The 13 crystals of space group Cm in the table come with their formation energy, mean nearest-neighbour distance and density. These are SevenNet-l3i5 results from SevenNet. Mean atomic masses were not calculated. They were taken from the formulas.

```
crystal,formation energy (eV/atom),mean atomic mass (u),mean nearest-neighbour distance (Å),density (g/cm³)
GaAlAs2,-0.427,62,2.49,4.304
CoNiCu2,0.053,61,2.48,9.025
CoCu,0.078,61,2.46,8.880
AlGaIn2S5O,-0.805,50,2.30,4.177
Ge7C,0.268,65,2.25,5.247
Na4SiGeS4O2,-1.341,29,2.15,2.297
Mg4ZnCd2O7,-1.955,36,2.12,5.390
LaYSc2O6,-3.437,41,2.11,5.046
ScGaInN3,-0.655,45,2.05,5.340
MgZn7O8,-1.591,38,2.00,5.108
Lu2TaPO8,-2.851,57,1.87,8.327
Al3BiO6,-2.371,39,1.87,5.268
AlGaO3,-2.418,29,1.84,4.667
```

Of all entries, GaAlAs2 has the largest mean nearest-neighbour distance, 2.49 Å. AlGaO3 has the smallest one, 1.84 Å. Crystals with a larger mean nearest-neighbour distance mostly have a higher formation energy as well. GaAlAs2 breaks the pattern when set beside Ge7C. Its mean nearest-neighbour distance is larger (2.49 Å against 2.25 Å). Its formation energy, however, is lower (−0.427 eV/atom against 0.268 eV/atom).

Some of these crystals exist only on paper. Calculations of this kind do not tell us which ones can be made.